Using GPAW, the band gaps of the 9 crystals that contain zinc collected in this table were computed with LDA. Structural relaxation had been carried out separately with PBE+D3(BJ), prior to the calculations reported here. As for the mean atomic mass, it is fixed by the formula and does not depend on the calculations.

| crystal | structure | band gap (eV) | mean atomic mass (u) |
|---|---|---|---|
| MgZnH4O4 | C2/m | 2.87 | 15.77 |
| ZnAl2SnO6 | P-3m1 | 0.00 | 33.40 |
| ZnS | rock salt | 0.00 | 48.72 |
| ZnO | P4_2/mnm | 0.72 | 40.69 |
| ZnSCl | P2_1/m | 0.00 | 44.30 |
| ZnSe | P4/nmm | 1.37 | 72.18 |
| TiZnSb2 | R3m | 0.00 | 89.19 |
| ZnS | P3m1 | 1.38 | 48.72 |
| ZnSnO2 | P4/nmm | 1.27 | 54.02 |

Comparing the mean atomic mass with the band gap across the table reveals no systematic trend.